For 11 crystals of four elements, band gap and minimum optical phonon frequency were calculated with r2SCAN+rVV10 using the unnamed plane-wave code. The results are tabulated below.

| crystal | structure | band gap (eV) | min. optical phonon at Γ (cm⁻¹) |
|---|---|---|---|
| Cs2Pb2I3Cl3 | P-4m2 | 1.9 | -61.3 |
| In3SbTe3Se3 | Pm | 0.0 | 34.2 |
| Hf2TeSe2S | P3m1 | 0.0 | 20.7 |
| HfAl2SnO6 | P4/mmm | 1.8 | -221.1 |
| GaInSeS | P-6m2 | 1.1 | 19.6 |
| AlGaPN | P3m1 | 0.0 | 116.8 |
| TiSnSe2S2 | P3m1 | 0.3 | 25.4 |
| PbAs2Te2S2 | R-3m | 0.6 | 30.3 |
| LiH3CO3 | Pna2_1 | 5.8 | 43.8 |
| RbPb2AsBr2 | P-6m2 | 0.4 | 40.4 |
| ZnGe2SnO5 | P3m1 | 0.0 | 16.2 |

In this set, the band gap does not follow the minimum optical phonon frequency in any clear way. Of the crystals listed, 3 contain oxygen. Their mean band gap is 2.5 eV, compared with 0.5 eV for the others. The phonon frequencies below include negative values for imaginary modes. These indicate that the structure is not stable in this form.